Below are the formation energy and volume per atom of 10 crystals of space group P4/mmm that contain nickel, all calculated with PBE in VASP.

```
crystal     formation energy (eV/atom)  volume per atom (Å³)
In3Ni                             0.00                 21.53
Tm4Ga16Ni3                       -0.49                 17.44
Zn2NiHg                          -0.03                 15.86
Ti2NiRu                          -0.54                 14.12
Zn5NiCu4                         -0.12                 12.90
Fe2Ni5Pt3                        -0.03                 12.67
MnAl2Ni                          -0.48                 12.59
Sc5Ni15B                         -0.43                 12.47
AlFeNi2                          -0.31                 11.78
GaNi15Cu4                        -0.02                 11.11
```

In terms of volume per atom, the range runs from 11.11 Å³ for GaNi15Cu4 up to 21.53 Å³ for In3Ni. As far as this table goes, knowing the volume per atom tells you little about the formation energy.